Crystals of space group I4/mmm, elastic constant C13, linear thermal expansion coefficient at 300 K and Fermi velocity

Calculated elastic constant C13, linear thermal expansion coefficient at 300 K and Fermi velocity of 10 crystals of space group I4/mmm are given below. Method: PBEsol. Program: VASP.

```
crystal  C13 (GPa)  linear thermal expansion at 300 K (×10⁻⁶/K)  mean Fermi velocity (×10⁵ m/s)
Au2Sn        98.78                                           22                            11.4
V2Ga        115.21                                            8                             2.7
NbNi3       178.20                                            9                             4.1
ScCu2        87.95                                           14                             5.0
Ba2Hg        10.21                                           18                             4.3
Al3Ag        54.96                                           22                            13.3
YAg2         68.79                                           15                             5.7
BePd2       141.93                                           11                             8.1
V2Al        102.14                                            7                             2.9
Ni2Si       171.38                                            8                             6.5
```

The highest elastic constant C13 belongs to NbNi3, at 178.20 GPa. The lowest belongs to Ba2Hg, at 10.21 GPa. As a tendency, elastic constant C13 is lower in crystals whose linear thermal expansion coefficient at 300 K is larger. NbNi3 and V2Al depart from this. The linear thermal expansion coefficient at 300 K of NbNi3 is larger (9 ×10⁻⁶/K against 7 ×10⁻⁶/K), but its elastic constant C13 is higher (178.20 GPa against 102.14 GPa). A further exception is Au2Sn. Its linear thermal expansion coefficient at 300 K of 22 ×10⁻⁶/K is larger than that of YAg2 (15 ×10⁻⁶/K), but its elastic constant C13 of 98.78 GPa is higher than the 68.79 GPa of YAg2.